For 9 crystals that contain antimony, the effective electron mass and band gap were determined by calculation. The method was GLLB-SC and the code was GPAW 26.7.0. Structural relaxation was carried out beforehand at the PBE level. Unlike the other columns, the mean atomic mass is determined by the formula and not by calculation.

| crystal | mean atomic mass (u) | electron mass (mₑ) | band gap (eV) |
|---|---|---|---|
| Ga5SbP4 (Imm2) | 59.4 | 0.093 | 0.996 |
| Sb4Te5Se (Cm) | 120.4 | 0.161 | 0.595 |
| Na2SbH2Cl (Pm) | 34.2 | 0.268 | 1.508 |
| BiSbSe3 (Cc) | 113.5 | 0.298 | 1.490 |
| Al6SbAs5 (P3m1) | 54.9 | 0.340 | 1.310 |
| BaSbCl (Cc) | 98.2 | 0.351 | 0.722 |
| BaSrMg4Sb4 (P-3m1) | 80.9 | 0.389 | 1.913 |
| Ag6BiSbSe6 (R3) | 103.7 | 0.420 | 1.522 |
| GaBiSb2Se6 (P1) | 99.6 | 0.604 | 2.172 |

A larger band gap is, for the most part, accompanied by a larger effective electron mass. One exception is Na2SbH2Cl relative to BaSbCl. The band gap is 1.508 eV for Na2SbH2Cl and 0.722 eV for BaSbCl, but the effective electron mass of Na2SbH2Cl, 0.268 mₑ, is smaller than the 0.351 mₑ of BaSbCl. Values of the effective electron mass range from 0.093 mₑ for Ga5SbP4 to 0.604 mₑ for GaBiSb2Se6.

The synthesisability of all these crystals cannot be assessed from such calculations, and certain of them are known only as hypothetical structures.